For this report I calculated the effective hole mass and formation energy of 6 crystals of space group P-6m2 that contain chlorine, using PBEsol in VASP, and the results are gathered in the table below. The column for mean atomic mass follows from the formula alone and did not need any calculation.

| crystal | mean atomic mass (u) | hole mass (mₑ) | formation energy (eV/atom) |
|---|---|---|---|
| CsMg2TlCl6 | 59.9 | 1.65 | -1.777 |
| Na3BrCl2 | 36.6 | 1.05 | -1.738 |
| CsSr2AsCl2 | 75.7 | 0.67 | -1.701 |
| KSr2AsCl2 | 60.0 | 0.93 | -1.694 |
| Mg2PCl | 28.8 | 0.62 | -0.946 |
| In3Br2Cl | 90.0 | 0.21 | -0.691 |

Of the crystals in the table, In3Br2Cl has the highest formation energy (-0.691 eV/atom) and CsMg2TlCl6 has the lowest formation energy (-1.777 eV/atom). Crystals whose effective hole mass is larger mostly turn out to have a lower formation energy. One exception concerns KSr2AsCl2 and CsSr2AsCl2. The effective hole mass is larger for KSr2AsCl2 (0.93 mₑ) than for CsSr2AsCl2 (0.67 mₑ), while the formation energy of KSr2AsCl2, at -1.694 eV/atom, is higher than that of CsSr2AsCl2, at -1.701 eV/atom.